The table below lists the band gap, maximum zone-centre phonon frequency without LO shift and lattice parameter a of 7 crystals of space group R-3m that contain iodine. All values were calculated with LDA in CP2K 2026.2.

<table>
<tr><th>crystal</th><th>band gap (eV)</th><th>max. phonon at Γ, no LO shift (cm⁻¹)</th><th>a (Å)</th></tr>
<tr><td>Ca2SbI</td><td>1.0</td><td>218.48</td><td>4.50</td></tr>
<tr><td>MnPbI4</td><td>1.2</td><td>179.70</td><td>4.20</td></tr>
<tr><td>NiI2</td><td>0.0</td><td>172.61</td><td>3.85</td></tr>
<tr><td>ZnPbI4</td><td>1.2</td><td>159.71</td><td>4.16</td></tr>
<tr><td>GeBi2I2</td><td>0.0</td><td>151.93</td><td>4.27</td></tr>
<tr><td>CdPbI4</td><td>1.7</td><td>143.56</td><td>4.30</td></tr>
<tr><td>HgPbI4</td><td>1.1</td><td>133.93</td><td>4.32</td></tr>
</table>

If we compare maximum zone-centre phonon frequency without LO shift and lattice parameter a, no consistent pattern emerges in this set. In the series ZnPbI4 4.16 Å, CdPbI4 4.30 Å, HgPbI4 4.32 Å, a single element is replaced by the next one down its group, and each replacement raises the lattice parameter a.